## Calculated formation energy and lattice parameter c of crystals of space group Ccce

For 12 crystals of space group Ccce, the table gives formation energy and lattice parameter c as calculated with PET-OMat-S in UPET.

| crystal | formation energy (eV/atom) | c (Å) |
|---|---|---|
| NiSn4 | -0.11 | 6.3224 |
| Al4Au | -0.13 | 5.6175 |
| CuSn4 | 0.01 | 6.3506 |
| IrSn4 | -0.19 | 6.4595 |
| AuSi4 | 0.27 | 5.6195 |
| PtSn4 | -0.29 | 6.5413 |
| Al4Cu | 0.01 | 5.6110 |
| Al4Pd | -0.25 | 5.5585 |
| PtPb4 | -0.13 | 6.8199 |
| Al4Pt | -0.39 | 5.6508 |
| PdSn4 | -0.24 | 6.5492 |
| Ga4Au | -0.11 | 5.7773 |

Here, knowing the formation energy of a crystal says little about its lattice parameter c.